For 6 crystals of space group P3m1, the table gives the formation energy and lattice parameter a as calculated with vdW-DF2 in SIESTA. The mean atomic mass is not computed but derived from the chemical formula.

```
crystal,mean atomic mass (u),formation energy (eV/atom),a (Å)
GaAlN2,31,-1.1738,3.2311
HfTi2CN2,52,-1.5968,3.1780
GaSbN2,55,0.1665,3.3782
MgZn3Se2S2,55,-1.1320,4.0626
Zn3CdSe2S2,66,-0.8961,4.0914
Zn3HgSe2S2,77,-0.7804,4.0983
```

In the table, the highest formation energy belongs to GaSbN2 (0.1665 eV/atom) and the lowest formation energy to HfTi2CN2 (−1.5968 eV/atom). The crystals with a higher formation energy mostly also have a higher mean atomic mass. GaSbN2 runs against this tendency: its formation energy is higher than that of Zn3CdSe2S2 (0.1665 eV/atom vs. −0.8961 eV/atom), but its mean atomic mass is lower (55 u vs. 66 u).

These results say nothing about whether each crystal can be made, and some of them have only been proposed on paper.